For 6 crystals of space group P2_1/c, density, mean nearest-neighbour distance and maximum zone-centre phonon frequency without LO shift were calculated with rVV10 using VASP. The results are listed below. Mean atomic mass is taken from the formula and is not an output of the calculations.

<table>
<tr><th>crystal</th><th>density (g/cm³)</th><th>mean nearest-neighbour distance (Å)</th><th>mean atomic mass (u)</th><th>max. phonon at Γ, no LO shift (cm⁻¹)</th></tr>
<tr><td>As2TeH4C</td><td>3.228</td><td>1.63</td><td>36.69</td><td>2078</td></tr>
<tr><td>SiS2</td><td>2.220</td><td>2.16</td><td>30.74</td><td>566</td></tr>
<tr><td>H2SeC4N</td><td>2.438</td><td>1.29</td><td>17.88</td><td>3124</td></tr>
<tr><td>H3CCl</td><td>1.417</td><td>1.23</td><td>10.10</td><td>3107</td></tr>
<tr><td>PdSeS</td><td>5.650</td><td>2.32</td><td>72.48</td><td>400</td></tr>
<tr><td>ZnH6C2</td><td>1.857</td><td>1.19</td><td>10.61</td><td>3027</td></tr>
</table>

Density is highest for PdSeS (5.650 g/cm³) and lowest for H3CCl (1.417 g/cm³). In most pairs of crystals, the one with the higher mean atomic mass also has the higher density. An exception: SiS2 has a mean atomic mass of 30.74 u against 17.88 u for H2SeC4N, so the higher value, but a density of 2.220 g/cm³ against 2.438 g/cm³, which is lower. Density is mean atomic mass over volume per atom. For SiS2 the mean atomic mass is higher than for H2SeC4N, but the volume per atom is larger as well, 23.0 Å³ against 12.2 Å³. That makes SiS2 the less dense of the two.